## Calculated defect formation energy and maximum shift of a host atom for point defects in crystals that contain indium

For 16 point defects in crystals that contain indium, the defect formation energy and maximum shift of a host atom were calculated at the PBE level in VASP. The results are tabulated below.

| crystal | crystal structure | defect | defect formation energy (eV) | max. shift of a host atom (Å) |
|---|---|---|---|---|
| In2AsP | P-4m2 | As interstitial, cell of 33 atoms | 2.6 | 1.16 |
| AlGa2InO6 | Cm | In-on-Ga antisite (4-fold site), cell of 30 atoms | 1.7 | 0.20 |
| AlIn3P4 | P-43m | Al vacancy, cell of 31 atoms | 5.0 | 0.06 |
| AlGaIn2N4 | I-42m | Ga-on-Al antisite, cell of 32 atoms | 1.8 | 0.06 |
| Ga2InN3 | P3m1 | In vacancy (site 1 of 2), cell of 35 atoms | 5.6 | 0.09 |
| GaIn2N3 | P3m1 | Ga vacancy (site 1 of 2), cell of 35 atoms | 6.0 | 0.58 |
| Ga2In3As4P | R3m | Ga vacancy (site 1 of 2), cell of 29 atoms | 3.2 | 0.58 |
| GaIn5N6 | P3m1 | In interstitial, cell of 37 atoms | 4.1 | 1.49 |
| In4Sb3As | P-43m | O interstitial, cell of 33 atoms | -1.1 | 0.52 |
| GaInSbP | P3m1 | P vacancy, cell of 35 atoms | 0.5 | 2.42 |
| AlIn2As3 | I-4m2 | As-on-In antisite, cell of 30 atoms | 1.5 | 0.03 |
| AlInCdTe4 | I-4 | Al-on-In antisite, cell of 35 atoms | -0.3 | 0.18 |
| ScInO3 | R32 | O vacancy (site 1 of 2), cell of 39 atoms | 3.9 | 0.31 |
| GaInAsP | I2_12_12_1 | P-on-Ga antisite, cell of 32 atoms | 2.2 | 0.07 |
| AlIn2P3 | P-3m1 | P vacancy (next to 6 In), cell of 23 atoms | -0.2 | 0.10 |
| In2Ni3S2 | R-3m | In vacancy (8-fold site), cell of 27 atoms | 1.2 | 0.06 |

- The defect formation energy and the maximum shift of a host atom appeared unrelated for this set.
- The mean maximum shift of a host atom was 0.10 Å among the 6 crystals that contain aluminium and 0.73 Å among the rest.
- The largest maximum shift of a host atom in the table belonged to the P vacancy in GaInSbP, at 2.42 Å, and the smallest to the As-on-In antisite in AlIn2As3, at 0.03 Å.